## Crystals of space group P2_1 that contain germanium compared by lattice parameter a and lattice parameter b

Below are lattice parameter a and lattice parameter b for 11 crystals of space group P2_1 that contain germanium. All values come from PET-OMat-S calculations run in UPET 0.3.1.

```
crystal	a (Å)	b (Å)
LiAgGeS3	6.83	6.38
SiGe5	5.97	5.96
Co2GeSeS2	5.58	5.61
SiGeN2O	5.41	5.03
PdIrGe2	4.97	4.98
RuMoGe2	4.96	4.88
PdRuGe2	4.95	4.92
FeMoGe2	4.90	4.82
CoMoGe2	4.90	4.78
PdRuSiGe	4.87	4.79
CoIrGe2	4.85	4.79
```

For most crystals, the larger the lattice parameter b, the larger the lattice parameter a. The trend does not always hold. PdRuSiGe has a larger lattice parameter b than CoMoGe2 (4.79 Å against 4.78 Å), yet its lattice parameter a is smaller: 4.87 Å compared with 4.90 Å. LiAgGeS3 and CoIrGe2 mark the two ends of the range in lattice parameter a, with 6.83 Å and 4.85 Å.